Crystals that contain boron: bulk modulus and shear modulus

The table lists 14 crystals that contain boron with their bulk modulus and shear modulus. All values come from MACE-MPA-0 calculations run in MACE.

```json
[
  {"crystal": "B2AsPO8", "structure": "I-4", "bulk modulus (GPa)": 49, "shear modulus (GPa)": 47},
  {"crystal": "Al2InBSb2As2", "structure": "Pmm2", "bulk modulus (GPa)": 57, "shear modulus (GPa)": 22},
  {"crystal": "InBPN", "structure": "Pmc2_1", "bulk modulus (GPa)": 89, "shear modulus (GPa)": 26},
  {"crystal": "MnFeB2", "structure": "Pmc2_1", "bulk modulus (GPa)": 197, "shear modulus (GPa)": 161},
  {"crystal": "Hf2BC", "structure": "R-3m", "bulk modulus (GPa)": 208, "shear modulus (GPa)": 123},
  {"crystal": "CoPdB", "structure": "Ima2", "bulk modulus (GPa)": 208, "shear modulus (GPa)": 54},
  {"crystal": "Fe2NiB3", "structure": "Cmcm", "bulk modulus (GPa)": 235, "shear modulus (GPa)": 135},
  {"crystal": "Nb2BO", "structure": "R-3m", "bulk modulus (GPa)": 237, "shear modulus (GPa)": 82},
  {"crystal": "TaNbB2O8", "structure": "I-4m2", "bulk modulus (GPa)": 238, "shear modulus (GPa)": 136},
  {"crystal": "FeCoNi2B2", "structure": "Fmm2", "bulk modulus (GPa)": 243, "shear modulus (GPa)": 116},
  {"crystal": "Co21Pt2B6", "structure": "Fm-3m", "bulk modulus (GPa)": 244, "shear modulus (GPa)": 93},
  {"crystal": "ScCrB4", "structure": "Pmmm", "bulk modulus (GPa)": 245, "shear modulus (GPa)": 209},
  {"crystal": "Fe6CoNiB8", "structure": "Pm", "bulk modulus (GPa)": 250, "shear modulus (GPa)": 140},
  {"crystal": "VAlB4", "structure": "Pmmm", "bulk modulus (GPa)": 295, "shear modulus (GPa)": 151}
]
```

Put the shear modulus next to the bulk modulus. Where the shear modulus is higher, the bulk modulus is mostly higher as well. MnFeB2 and Co21Pt2B6 break the pattern. The shear modulus of MnFeB2 is higher: 161 GPa against 93 GPa. But its bulk modulus is lower: 197 GPa against 244 GPa. In the table, VAlB4 has the highest bulk modulus. That value is 295 GPa. At the other end sits B2AsPO8, with 49 GPa.